Calculated bulk modulus and maximum zone-centre phonon frequency without LO shift of crystals of space group P-3m1

Calculated with MACE-MPA-0 in MACE, the bulk modulus and maximum zone-centre phonon frequency without LO shift of 19 crystals of space group P-3m1 are summarized in the following table.

\begin{tabular}{lrr}
\hline
crystal & bulk modulus (GPa) & max. phonon at Γ, no LO shift (cm⁻¹) \\
\hline
Au2PdSn3 & 79.3 & 174.01 \\
TiTa2Ru3 & 213.0 & 209.76 \\
TaMnP2 & 157.3 & 306.80 \\
Zr3HfW2N6 & 258.4 & 429.23 \\
NbVN2 & 317.1 & 482.00 \\
Ca2Li2Mg2O5 & 117.6 & 571.97 \\
HfW2MoN4 & 354.6 & 576.89 \\
LaIn2BiO6 & 126.3 & 580.01 \\
TaW2MoN4 & 423.2 & 586.19 \\
ScInAg2O4 & 107.4 & 588.35 \\
BaAu2SnO4 & 53.2 & 599.18 \\
LaYTi2O6 & 146.9 & 607.49 \\
Sc2GaN3 & 203.3 & 619.75 \\
LaSc2BiO6 & 131.6 & 619.89 \\
LuSc2N3 & 196.0 & 655.81 \\
BaSr2Sn3O9 & 136.6 & 735.03 \\
YAl2BiO6 & 165.7 & 817.05 \\
W2MoO9 & 199.7 & 998.41 \\
Hf2CN4 & 156.1 & 2122.77 \\
\hline
\end{tabular}

Of all entries, TaW2MoN4 has the highest bulk modulus (423.2 GPa) and BaAu2SnO4 the lowest (53.2 GPa). Within this set, the bulk modulus shows no evident dependence on the maximum zone-centre phonon frequency without LO shift. The 3 crystals that contain molybdenum have a mean bulk modulus of 325.8 GPa, compared with 160.4 GPa for the rest. Although their maximum zone-centre phonon frequencies without LO shift are almost equal, 580.01 cm⁻¹ for LaIn2BiO6 and 586.19 cm⁻¹ for TaW2MoN4, the bulk moduli differ markedly: 126.3 GPa against 423.2 GPa.